This table contains calculated Debye temperature and minimum optical phonon frequency for 14 crystals of four elements. Method: PET-MAD-S 1.6. Program: UPET 0.3.1.

```
crystal	elastic Debye temperature (K)	min. optical phonon at Γ (cm⁻¹)
Sn6Te2Se3S (C2/m)	209.0	-89.97
Sc4Cu4Se7S (Imm2)	192.0	20.88
In4As2PN (R3m)	259.6	35.20
Li2AlCuN2 (Pmn2_1)	691.0	36.17
K2Ag2TeSe (P4mm)	183.1	38.30
BeAg2SnSe4 (I-42m)	214.0	46.72
Ga2In2AsN3 (Pm)	287.3	61.74
Al3InSbP3 (Pmm2)	363.4	64.49
Al2B4AsP5 (Pmm2)	723.5	95.51
NbW2Si5Ge (I4mm)	572.2	109.23
Y2Sc5InN8 (P4/mmm)	718.2	121.41
YSc4InN6 (P2/m)	717.5	121.71
Ba2SrSO6 (Fm-3m)	474.2	122.65
WMoSiGe (P3m1)	487.5	176.57
```

- Across the table, the minimum optical phonon frequency ranges from -89.97 cm⁻¹ for Sn6Te2Se3S to 176.57 cm⁻¹ for WMoSiGe.
- A higher minimum optical phonon frequency mostly goes with a higher Debye temperature in this set.
- An exception is WMoSiGe: its minimum optical phonon frequency is higher than that of Al2B4AsP5 (176.57 cm⁻¹ against 95.51 cm⁻¹), but its Debye temperature is lower (487.5 K against 723.5 K).
- Although YSc4InN6 and Ba2SrSO6 are close in minimum optical phonon frequency, at 121.71 cm⁻¹ and 122.65 cm⁻¹, they differ clearly in Debye temperature, at 717.5 K and 474.2 K.

Negative entries in the phonon table denote imaginary frequencies. Their presence indicates that the structure is not stable in this form.